Minimum direct gap and formation energy for a set of crystals of space group R-3m

For 13 crystals of space group R-3m, the minimum direct gap and formation energy were calculated with optB88-vdW, using SIESTA, and the results are collected in the following table. Unlike the other columns, the mean atomic mass is obtained from the formula alone and was not calculated.

```
crystal   mean atomic mass (u)  minimum direct gap (eV)  formation energy (eV/atom)
SrCaF4                    33.9                      7.1                       -4.45
BaSrF4                    50.2                      6.6                       -4.40
SrPbF4                    61.8                      5.0                       -3.58
LuSiO                     73.0                      1.2                       -2.33
BaI2                     130.4                      3.9                       -2.32
ScSiO                     29.7                      1.0                       -2.30
Sc4Te5Se                  89.7                      0.9                       -1.36
ScGaN2                    35.7                      2.6                       -1.32
YGaN2                     46.7                      1.6                       -1.16
PbI2                     153.7                      2.3                       -1.12
Ge2SeS                    64.1                      0.2                       -0.37
Bi4Te5Se                 155.3                      0.3                       -0.29
ZnSnN2                    53.0                      0.5                        0.02
```

As a rule, though not without exceptions, the formation energy is lower for those crystals whose minimum direct gap is larger. Exceptions do occur. For ScGaN2, a minimum direct gap of 2.6 eV is found together with a formation energy of -1.32 eV/atom, and for LuSiO, a minimum direct gap of 1.2 eV together with a formation energy of -2.33 eV/atom. Thus ScGaN2 has the larger minimum direct gap, but its formation energy is higher. The 3 crystals that contain fluorine have a mean minimum direct gap of 6.2 eV, whereas the mean for the others is 1.4 eV.